Calculated change in volume per atom and distance to the site's neighbours for point defects in crystals that contain cadmium

The table lists change in volume per atom and distance to the site's neighbours for 10 point defects in crystals that contain cadmium, calculated at the PBEsol level with the unnamed code.

```
crystal       crystal structure                      defect  change in volume (%)  mean distance to neighbours (Å)
CdAs2                    I4_122  Si-doped, cell of 24 atoms                 −0.39                             2.47
Cd5HgSe5S                    R3   P-doped, cell of 48 atoms                 −0.61                             2.48
Cd2AsP3                      C2  Ag-doped, cell of 24 atoms                 −1.01                             2.55
InCdSbTe                    R3m  Si-doped, cell of 28 atoms                 −2.06                             2.57
Mg2CdSe3                     Cc                    16.7% As                  0.24                             2.60
Cd4Te3Se                     Pm  Ga-doped, cell of 32 atoms                 −0.12                             2.68
Cd3Hg3Te4Se2               P3m1  Ag-doped, cell of 36 atoms                 −0.86                             2.68
MgCd5S6                    P3m1  Te-doped, cell of 36 atoms                  1.85                             2.76
Zn5CdTe6                     Cm   I-doped, cell of 24 atoms                  2.23                             2.85
Mg2ZnCdSe4                I-42m   I-doped, cell of 32 atoms                  3.04                             2.92
```

The distance to the site's neighbours tends to follow the change in volume per atom: a larger change in volume per atom usually comes with a larger distance to the site's neighbours. Si-doped CdAs2 and Si-doped InCdSbTe go against this tendency: Si-doped CdAs2 has the larger change in volume per atom (−0.39 % against −2.06 %), yet its distance to the site's neighbours is smaller (2.47 Å against 2.57 Å). Among these crystals, the largest distance to the site's neighbours belongs to I-doped Mg2ZnCdSe4 and the smallest distance to the site's neighbours to Si-doped CdAs2.